Calculated transverse speed of sound and mean nearest-neighbour distance for crystals of three elements

Each row of the table is one of 17 crystals of three elements. The columns hold transverse speed of sound and mean nearest-neighbour distance, and these were computed in tblite with GFN1-xTB.

```
crystal,transverse speed of sound (km/s),mean nearest-neighbour distance (Å)
Ag3BrCl2 (Immm),1.1,2.781
TaW12Mo (P-1),2.9,2.774
In5As4P (Cm),1.7,2.611
In3AsP2 (Cm),2.1,2.587
Al2AsP (P-3m1),2.6,2.545
Si4Ge5Sn (I-4m2),2.8,2.476
AlGa2P3 (P3m1),3.4,2.420
Al5InP6 (C222),3.5,2.415
Al4InP5 (R3m),3.4,2.414
Al6AsP5 (Cm),3.8,2.403
Al6SbP5 (P3m1),2.7,2.400
TiGa3N4 (Pm-3m),3.4,2.151
HfTi6C7 (R-3m),4.6,2.140
Si2PbN4 (Imma),4.3,1.884
TiRu3O8 (C2/m),3.0,1.875
B2AsN (P-4m2),5.9,1.789
B6PN5 (R3),9.1,1.617
```

B6PN5 has the highest transverse speed of sound in the table, 9.1 km/s. At the other end, Ag3BrCl2 has the lowest transverse speed of sound, 1.1 km/s. On the whole, a larger mean nearest-neighbour distance goes with a lower transverse speed of sound in this table. A few crystals may not follow this. The tendency does not hold everywhere. Take Al6AsP5 and TiRu3O8. The mean nearest-neighbour distance of Al6AsP5 is 2.403 Å and that of TiRu3O8 is 1.875 Å, so Al6AsP5 has the larger mean nearest-neighbour distance. Even so, the transverse speed of sound of Al6AsP5 is higher than that of TiRu3O8, 3.8 km/s compared with 3.0 km/s. The 4 crystals that contain nitrogen have a mean transverse speed of sound of 5.7 km/s. For the rest, the mean is 2.9 km/s.